## Computed maximum gap near the Fermi level, distance to the site's neighbours and change in volume per atom for point defects in crystals that contain lithium

The table below lists the maximum gap near the Fermi level, distance to the site's neighbours and change in volume per atom of 12 point defects in crystals that contain lithium, all calculated with PBEsol in VASP.

| crystal | crystal structure | defect | max. gap near the Fermi level (eV) | mean distance to neighbours (Å) | change in volume (%) |
|---|---|---|---|---|---|
| LiH | R-3m | Mn-doped, −2.4% biaxial strain in the (111) plane, cell of 54 atoms | 1.965 | 1.711 | -0.6 |
| NaLiNb2O6 | R3 | W-doped, cell of 40 atoms | 3.541 | 1.893 | -0.4 |
| Li4NF | I4_1/a | O-doped, cell of 48 atoms | 2.000 | 2.080 | 0.8 |
| Li2TiGeO5 | P4/nmm | Bi-doped, cell of 36 atoms | 2.388 | 2.123 | 4.1 |
| KLiSnN2 | P-4m2 | Bi-doped, cell of 30 atoms | 0.220 | 2.215 | 2.5 |
| LiTaGeO5 | C2/c | Na-doped, cell of 32 atoms | 3.794 | 2.222 | 2.2 |
| Li8SnO6 | R-3 | 6.25% Pb | 1.479 | 2.260 | 11.5 |
| LiTaO3 | R3c | Ca-doped, cell of 40 atoms | 3.401 | 2.384 | 3.5 |
| Li6MgCl8 | Fm-3m | Co-doped, cell of 30 atoms | 2.633 | 2.476 | -1.2 |
| LiZnSb | half-Heusler | Si-doped, cell of 24 atoms | 0.549 | 2.539 | -3.2 |
| K3Li3AsP | R3m | Te-doped, cell of 32 atoms | 0.940 | 2.644 | 2.4 |
| KLiTa2O6 | R3 | Sr-doped, cell of 40 atoms | 2.540 | 2.750 | 0.2 |

The distances to the site's neighbours scatter without a clear trend when we order the crystals by maximum gap near the Fermi level. On average, the maximum gap near the Fermi level comes to 3.245 eV for the 3 crystals that contain tantalum and to 1.746 eV for the rest.